**Calculated heat capacity at 300 K and longitudinal speed of sound of crystals that contain calcium**

The table below lists the heat capacity at 300 K and longitudinal speed of sound of 12 crystals that contain calcium. All values were calculated with PBEsol in VASP.

```
crystal,isobaric heat capacity at 300 K (J/(K·mol of atoms)),longitudinal speed of sound (km/s)
Ca2AsI (R-3m),24.63,3.98
CaPbSe2 (P4/mmm),24.89,3.87
SrCaO2 (P4/mmm),22.55,6.69
Sr3CaTe4 (Pm-3m),24.92,3.72
Ca4TeSe3 (Pm-3m),24.42,4.72
CaPbTe2 (P4/mmm),25.48,3.40
CaMg3S4 (Pm-3m),23.37,7.21
CaPd2As2 (I4/mmm),25.04,4.43
Sr5CaBi2N2 (I4/mmm),23.93,4.27
CaPbS2 (P4/mmm),24.24,4.46
CaCdO2 (P4/mmm),22.11,6.13
Ca2RuH6 (Fm-3m),12.47,5.90
```

As a general tendency, the longitudinal speed of sound and the heat capacity at 300 K move in opposite directions: crystals whose longitudinal speed of sound is higher usually have a lower heat capacity at 300 K. One exception is CaMg3S4 compared with Ca2RuH6: its longitudinal speed of sound is higher, 7.21 km/s against 5.90 km/s, but its heat capacity at 300 K of 23.37 J/(K·mol of atoms) is higher than the 12.47 J/(K·mol of atoms) of Ca2RuH6. The heat capacity at 300 K increases at each step of the series CaPbS2 24.24 J/(K·mol of atoms), CaPbSe2 24.89 J/(K·mol of atoms), CaPbTe2 25.48 J/(K·mol of atoms). In this series, one element moves down a group while the rest stay the same. The two ends of the heat capacity at 300 K column are CaPbTe2, whose value of 25.48 J/(K·mol of atoms) is the highest, and Ca2RuH6, whose value of 12.47 J/(K·mol of atoms) is the lowest.